The following table holds calculated values. It gives the volume per atom, formation energy and density for 13 crystals that contain germanium. The calculations used PBE in SIESTA. The column for mean atomic mass needs no calculation. It is taken from the chemical formula.

```
crystal	volume per atom (Å³)	mean atomic mass (u)	formation energy (eV/atom)	density (g/cm³)
Si5GeP8 (Pm)	20.83	32.92	0.035	2.6
Mg4GeSn (P4/mmm)	24.42	48.09	-0.196	3.3
Co2Ni2Si3Ge (Pm)	12.47	49.02	-0.407	6.5
AlNi2Ge (P4/mmm)	12.55	54.25	-0.327	7.2
Zn2Cd2GePbO8 (Pmm2)	13.33	54.53	-1.216	6.8
Si4GeSn4C3 (Cm)	19.83	57.99	0.488	4.9
Hf3GeO8 (P-4m2)	11.23	61.34	-2.904	9.1
Ge3TeSeS (Cm)	25.54	76.09	-0.200	4.9
Hf2ZnGeP4 (I-4)	23.80	77.36	-0.317	5.4
W2Si3Ge (Aem2)	14.21	87.43	-0.192	10.2
CdGe2Te3 (P-3m1)	28.41	106.74	-0.153	6.2
Pd4Pt2SiGe2 (Pm)	15.44	109.91	-0.520	11.8
TiPt7Si5Ge3 (Pm)	16.19	110.73	-0.537	11.4
```

As a rule, a higher formation energy goes with a lower density in this table. W2Si3Ge and Co2Ni2Si3Ge go against this tendency. The formation energy of W2Si3Ge is higher, at −0.192 eV/atom against −0.407 eV/atom. Yet its density is higher, at 10.2 g/cm³ against 6.5 g/cm³.

The comparison of Pd4Pt2SiGe2 with Hf3GeO8 also runs against the tendency. The formation energy is −0.520 eV/atom for Pd4Pt2SiGe2 and −2.904 eV/atom for Hf3GeO8, so it is higher for Pd4Pt2SiGe2. The density is 11.8 g/cm³ for Pd4Pt2SiGe2 and 9.1 g/cm³ for Hf3GeO8, so it is higher for Pd4Pt2SiGe2. The highest formation energy belongs to Si4GeSn4C3. The lowest formation energy belongs to Hf3GeO8.